The table holds calculated Fermi velocity and density of states near the Fermi level. It covers 8 crystals that contain niobium. The calculations used PBE in FLEUR. A relaxation with LDA preceded these calculations. The mass column needs no calculation. The formula fixes it.

```
crystal          mean Fermi velocity (×10⁵ m/s)  DOS within 0.2 eV of the Fermi level (states/eV per atom)  mean atomic mass (u)
TaNbC2 (P4/mmm)                            8.82                                                        0.3                    74
NbC (rock salt)                            8.33                                                        0.4                    52
TaNbC2 (R-3m)                              7.63                                                        0.3                    74
TaNbC2 (P-6m2)                             6.40                                                        0.4                    74
NbWB2 (Amm2)                               6.03                                                        0.4                    75
NbCu (WC type)                             5.11                                                        0.8                    78
TiNbGa2 (Pmmm)                             4.72                                                        0.5                    70
NbO2 (fluorite)                            2.00                                                        1.1                    42
```

The density of states near the Fermi level and the Fermi velocity tend to move in opposite directions. A higher density of states near the Fermi level usually comes with a lower Fermi velocity. Compare NbC and TaNbC2 (R-3m). The density of states near the Fermi level of NbC is higher: 0.4 states/eV per atom against 0.3 states/eV per atom. But its Fermi velocity is higher: 8.33 ×10⁵ m/s against 7.63 ×10⁵ m/s.